### Table of lattice parameter a, Fermi velocity, elastic constant C44 and longitudinal speed of sound for crystals with the rock-salt structure

Calculated values of lattice parameter a, Fermi velocity, elastic constant C44 and longitudinal speed of sound are tabulated for 6 crystals with the rock-salt structure. The method is PBE and the unnamed program.

| crystal | a (Å) | mean Fermi velocity (×10⁵ m/s) | C44 (GPa) | longitudinal speed of sound (km/s) |
|---|---|---|---|---|
| SnSb | 6.190 | 13.029 | 15 | 3.6 |
| SnAs | 5.804 | 14.238 | 24 | 4.1 |
| SnP | 5.592 | 13.509 | 27 | 4.7 |
| CeS | 5.687 | 1.227 | 30 | 5.0 |
| MnS | 5.118 | 5.378 | 38 | 4.9 |
| NbC | 4.485 | 8.007 | 166 | 8.6 |

The elastic constant C44 and the longitudinal speed of sound tend to rise together. MnS and CeS go against this: MnS has the higher elastic constant C44 (38 GPa against 30 GPa), yet its longitudinal speed of sound is lower (4.9 km/s against 5.0 km/s). Along SnP 4.7 km/s, SnAs 4.1 km/s, SnSb 3.6 km/s, where one element moves down its group, the longitudinal speed of sound falls throughout.